Computed minimum direct gap and effective electron mass for crystals that contain tin

We calculated the minimum direct gap and effective electron mass of 8 crystals that contain tin with PBE in GPAW. The table collects the results. Before the calculations, each structure was relaxed with PBE+D3(BJ). Mean atomic masses are taken from the formulas, not from the calculations.

```
crystal   structure  minimum direct gap (eV)  electron mass (mₑ)  mean atomic mass (u)
Sn3Se4S2         R3                      0.9               0.295                    82
MoSnTeO8       P3m1                      1.5               0.497                    43
Sn3Se4S2       C2/m                      0.8               0.300                    82
Sn4Se5S3         Cm                      0.9               0.406                    80
PtSnS4         P3m1                      1.4               0.547                    74
ZrHfSnS6       P3m1                      1.4               0.537                    65
Sn3SeS5          R3                      1.3               0.369                    66
PtSnS4        P-3m1                      1.3               0.409                    74
```

As a tendency, a lower mean atomic mass is found together with a larger minimum direct gap. One exception is PtSnS4 (P3m1), whose minimum direct gap (1.4 eV) is larger than that of Sn3SeS5 (1.3 eV) while its mean atomic mass (74 u) is higher than that of Sn3SeS5 (66 u).